### Calculated densities of states near the Fermi level of crystals that contain tantalum

Calculations with revTPSS in VASP 6.6.1 were carried out for 10 crystals that contain tantalum. The resulting densities of states near the Fermi level are summarized in the table. The crystal structures had previously been relaxed with r2SCAN. The mean atomic mass listed in the table is obtained from the formula alone, not from the calculations.

| crystal | structure | DOS within 0.2 eV of the Fermi level (states/eV per atom) | mean atomic mass (u) |
|---|---|---|---|
| TaNb2B2 | P4/mbm | 0.27 | 77.7 |
| Ta3NbC4 | C2/m | 0.34 | 85.5 |
| TaMo2Si5Ge | Cm | 0.30 | 65.1 |
| TaGe2 | P6_222 | 0.38 | 108.7 |
| TaMo3N4 | P2/m | 0.48 | 65.6 |
| ZrTi2TaSi4 | Pmmm | 0.55 | 60.0 |
| Ta3WC4 | Pmmm | 0.35 | 96.8 |
| TaNb3C4 | C2/m | 0.36 | 63.5 |
| TaSnS2 | P6_3/mmc | 0.29 | 90.9 |
| TaO2 | I4_1/amd | 0.22 | 71.0 |

The density of states near the Fermi level is highest for ZrTi2TaSi4 (0.55 states/eV per atom) and lowest for TaO2 (0.22 states/eV per atom). The mean atomic mass and the density of states near the Fermi level do not appear to be related in any systematic way here.